## Mean nearest-neighbour distances of crystals that contain zirconium: calculated values

For 10 crystals that contain zirconium, the mean nearest-neighbour distances were computed at the r2SCAN+D3(BJ) level with VASP. The values are given in the table. The mean atomic mass was not a result of the calculations but followed from the chemical formula.

| crystal | mean atomic mass (u) | mean nearest-neighbour distance (Å) |
|---|---|---|
| ZrSeS (C2/m) | 67.4 | 2.5962 |
| ZrBr4 (P2/c) | 82.2 | 2.5497 |
| ZrTaSe4 (P-3m1) | 98.0 | 2.6404 |
| ZrCl4 (P2/c) | 46.6 | 2.3928 |
| ZrI4 (P2/c) | 119.8 | 2.7808 |
| ZrHfSnSe6 (P3m1) | 95.8 | 2.6871 |
| ZrSn3S8 (P-3m1) | 58.7 | 2.5702 |
| ZrSnSeS3 (P3m1) | 64.2 | 2.5929 |
| Zr3TiSe8 (P-3m1) | 79.4 | 2.6242 |
| ZrReTe2S2 (P-6m2) | 99.5 | 2.6634 |

The data showed a general tendency for the mean nearest-neighbour distance to be larger where the mean atomic mass was higher. Against this tendency, the mean atomic mass of ZrBr4 (82.2 u) exceeded that of ZrSeS (67.4 u), while the mean nearest-neighbour distance of ZrBr4, at 2.5497 Å, was smaller than that of ZrSeS, at 2.5962 Å. Along the series ZrCl4 2.3928 Å, ZrBr4 2.5497 Å, ZrI4 2.7808 Å, in which one element was replaced by the next one down its group, the mean nearest-neighbour distance rose at every step.